### Crystals that contain carbon: elastic constant C33, Debye temperature and bulk modulus

For 11 crystals that contain carbon, elastic constant C33, Debye temperature and bulk modulus were calculated with r2SCAN, using the unnamed plane-wave code. The table gives the results.

\begin{tabular}{lrrrr}
\hline
crystal & structure & C33 (GPa) & elastic Debye temperature (K) & bulk modulus (GPa) \\
\hline
MoC & WC type & 899.7 & 821 & 364 \\
TaVWC2 & R3m & 491.8 & 514 & 298 \\
HfNbC2 & I4\_1/amd & 595.3 & 651 & 280 \\
ZrHf2CN2 & P-3m1 & 477.8 & 581 & 264 \\
ZrVWC2 & R3m & 462.5 & 557 & 239 \\
HfVMoC2 & R3m & 461.6 & 556 & 236 \\
NbAlC2 & P-6m2 & 480.3 & 734 & 228 \\
HfAl2W3C2 & P3m1 & 341.0 & 442 & 204 \\
Ti2Mo2CN & I-4m2 & 202.4 & 492 & 195 \\
TiNbAlC & P-6m2 & 296.3 & 657 & 170 \\
GePb2C & P-4m2 & 76.2 & 177 & 58 \\
\hline
\end{tabular}

MoC has the highest Debye temperature in the table, 821 K. GePb2C has the lowest, 177 K. Mostly, the elastic constant C33 is higher in crystals whose Debye temperature is higher.

The tendency does not always hold. For TiNbAlC, the Debye temperature is higher than for TaVWC2 (657 K against 514 K), and still its elastic constant C33 is lower (296.3 GPa against 491.8 GPa). Split the table into the 3 crystals that contain niobium and the rest. The mean Debye temperature is 681 K in the first group and 518 K in the second.